We calculated the density and volume per atom of 17 crystals of space group P-4m2 that contain arsenic with PBE, using the unnamed code, and collect the results in the table below. The mean atomic mass is included for reference and is fixed by the formula, independent of the calculations.

```
crystal    mean atomic mass (u)  density (g/cm³)  volume per atom (Å³)
B2BiAs                    76.38              7.4                 17.17
Ga4AsN3                   49.48              5.8                 14.22
In4SbAs3                 100.73              5.4                 31.25
GaIn3As4                  89.23              5.3                 28.08
GaIn5As6                  91.11              5.3                 28.77
CdGeAs2                   83.72              5.3                 26.44
GaBAs2                    57.59              5.2                 18.42
Ga3InAs4                  77.96              5.2                 25.12
Ga4SbAs3                  78.18              5.1                 25.23
Ga3In2As3                 82.95              5.1                 27.24
AlIn3As4                  83.89              5.0                 27.92
AlGa5As6                  68.76              4.8                 23.67
Al3InAs4                  61.93              4.1                 24.87
Cs3Au2As2                134.64              4.0                 55.31
Al5GaAs6                  54.51              3.8                 23.53
Al5BAs6                   49.60              3.8                 21.82
Al3BAs2                   40.27              2.8                 23.77
```

For the majority of entries, a crystal whose mean atomic mass is higher than that of another also has a larger volume per atom. For B2BiAs and Al3BAs2 the trend is reversed: B2BiAs has the higher mean atomic mass of the two (76.38 u against 40.27 u), while its volume per atom is smaller (17.17 Å³ against 23.77 Å³). Of all entries, the volume per atom is largest for Cs3Au2As2, at 55.31 Å³, and smallest for Ga4AsN3, at 14.22 Å³.